The table lists the surface energy and band gap of 9 films with (11-20) faces, calculated with PBE in Quantum ESPRESSO 7.5.

```
crystal            crystal structure   film  surface energy (J/m²)  band gap (eV)
GaP(11-20)                  wurtzite  7.8 Å                    0.6           1.75
GaCuS2(11-20)                   P3m1  7.6 Å                    0.2           0.82
Sn2Pb3SeS4(11-20)                R3m  6.4 Å                    0.4           0.52
Pt(11-20)                        hcp  6.9 Å                    1.7           0.00
SiC3(11-20)                      R3m  8.5 Å                    2.0           0.00
LiCoO2(11-20)                   R-3m  5.7 Å                    2.0           0.00
HfWC(11-20)                     P3m1  4.7 Å                    2.8           0.00
BaHfCCl(11-20)                   R3m  3.6 Å                    0.6           0.00
PtTeSe(11-20)                   P3m1  7.9 Å                    0.8           0.00
```

The surface energy is highest for HfWC(11-20), with 2.8 J/m², and lowest for GaCuS2(11-20), with 0.2 J/m². In most pairs of crystals, the one whose band gap is larger has the lower surface energy. GaP(11-20) has a larger band gap than Sn2Pb3SeS4(11-20) (1.75 eV against 0.52 eV), yet its surface energy is higher, at 0.6 J/m² against 0.4 J/m². The 3 crystals that contain carbon have a mean surface energy of 1.8 J/m². For the others, the mean is 0.9 J/m².